Survey of mean nearest-neighbour distance, density of states near the Fermi level and Fermi velocity across crystals of two elements

For each of 13 crystals of two elements, the mean nearest-neighbour distance, density of states near the Fermi level and Fermi velocity given in the table were obtained from PW91 calculations carried out with GPAW 26.7.0.

| crystal | structure | mean nearest-neighbour distance (Å) | DOS within 0.2 eV of the Fermi level (states/eV per atom) | mean Fermi velocity (×10⁵ m/s) |
|---|---|---|---|---|
| TiAl3 | I4/mmm | 2.72 | 0.448 | 4.5 |
| Al2Au | antifluorite | 2.63 | 0.306 | 10.9 |
| AlCu | P4/mmm | 2.62 | 0.333 | 9.4 |
| ZrN | rock salt | 2.29 | 0.335 | 10.1 |
| CuRh | WC type | 2.66 | 1.406 | 2.8 |
| HfCo | CsCl type | 2.74 | 0.868 | 3.7 |
| TiGe | P6_3/mmc | 2.53 | 0.293 | 3.3 |
| HfC2 | P6/mmm | 2.07 | 0.280 | 8.8 |
| TiRh | P4/mmm | 2.71 | 1.264 | 3.5 |
| CoSi2 | fluorite | 2.33 | 0.353 | 7.4 |
| YTe | NiAs type | 3.10 | 0.748 | 3.6 |
| MnZn | CsCl type | 2.59 | 0.511 | 2.8 |
| Cu3Sn | Fm-3m | 2.67 | 0.214 | 12.4 |

Crystals that contain titanium, 3 in number, show a mean Fermi velocity of 3.8 ×10⁵ m/s, while the others show 7.2 ×10⁵ m/s. An inverse relation between density of states near the Fermi level and Fermi velocity is apparent. Crystals whose density of states near the Fermi level is higher generally have a lower Fermi velocity, though not in every case. An exception is TiAl3. Its density of states near the Fermi level (0.448 states/eV per atom) is higher than that of TiGe (0.293 states/eV per atom), yet its Fermi velocity, 4.5 ×10⁵ m/s, is higher than the 3.3 ×10⁵ m/s of TiGe.